### Table of bulk modulus, transverse speed of sound, volume per atom and Poisson's ratio for crystals that contain tellurium

Using LAMMPS with Stillinger-Weber, we computed bulk modulus, transverse speed of sound, volume per atom and Poisson's ratio for 7 crystals that contain tellurium. The values follow.

| crystal | bulk modulus (GPa) | transverse speed of sound (km/s) | volume per atom (Å³) | Poisson's ratio |
|---|---|---|---|---|
| Zn4Te3S (Cm) | 76.57 | 2.305 | 26.092 | 0.334 |
| Zn4Te3Se (Pmm2) | 63.66 | 2.148 | 26.927 | 0.322 |
| ZnTe (wurtzite) | 51.26 | 1.887 | 28.387 | 0.327 |
| Cd8Te4SeS3 (P3m1) | 48.45 | 2.148 | 29.529 | 0.275 |
| Hg8Te6SeS (Pmm2) | 45.08 | 1.357 | 31.748 | 0.351 |
| Cd4HgTe4Se (P1) | 44.47 | 1.788 | 32.615 | 0.303 |
| Hg4Te3Se (Cm) | 44.36 | 1.368 | 32.247 | 0.346 |

The bulk modulus spans from 44.36 GPa for Hg4Te3Se to 76.57 GPa for Zn4Te3S. Broadly, a crystal with a higher bulk modulus has a smaller volume per atom.

An exception: Cd4HgTe4Se has the higher bulk modulus (44.47 GPa against 44.36 GPa for Hg4Te3Se) but a larger volume per atom (32.615 Å³ against 32.247 Å³). Averaged over the 3 crystals that contain zinc, the bulk modulus is 63.83 GPa. For the rest it is 45.59 GPa.